Listed below are the mean nearest-neighbour distance and electron affinity of 17 films with (10-10) faces, each of them calculated at the PBEsol level with GPAW 26.7.0.

| crystal | crystal structure | film | mean nearest-neighbour distance (Å) | electron affinity (eV) |
|---|---|---|---|---|
| ZnO(10-10) | wurtzite | 11.2 Å | 1.92 | 4.99 |
| CdS(10-10) | NiAs type | 6.6 Å | 2.65 | 4.78 |
| CdSe(10-10) | wurtzite | 14.9 Å | 2.59 | 4.69 |
| Sn2PbSe2S(10-10) | P-3m1 | 3.6 Å | 2.65 | 4.39 |
| ZrCdN2(10-10) | R-3m | 3.8 Å | 2.14 | 4.34 |
| InAs(10-10) | wurtzite | 11.1 Å | 2.60 | 4.29 |
| Zn4Se3S(10-10) | – | 14 Å, S at the surface | 2.36 | 4.10 |
| GaSb(10-10) | wurtzite | 7.5 Å | 2.61 | 4.09 |
| HgTe(10-10) | wurtzite | 4.0 Å | 2.75 | 4.03 |
| CdPb2SeS2(10-10) | P-3m1 | 7.1 Å | 2.66 | 4.02 |
| ZnS(10-10) | – | 10 Å, S at the surface | 2.26 | 3.70 |
| ZnBe3Cd2Te3Se3(10-10) | P31m | 6.1 Å | 2.31 | 3.62 |
| ZnTe(10-10) | P6_3mc | 3.7 Å | 2.55 | 3.48 |
| CaAs(10-10) | P-62m | 4.5 Å | 2.69 | 2.76 |
| RbZnBr3(10-10) | P6_3/mmc | 19.1 Å | 2.79 | 2.53 |
| Sc2Al3InN6(10-10) | P31m | 14.8 Å | 1.93 | 2.20 |
| LuF3(10-10) | P-3m1 | 13.4 Å | 2.17 | 2.15 |

The largest mean nearest-neighbour distance in the table is found for RbZnBr3(10-10), namely 2.79 Å, and the smallest for ZnO(10-10), namely 1.92 Å. In this table, the electron affinity and the mean nearest-neighbour distance do not appear to be related in any clear way.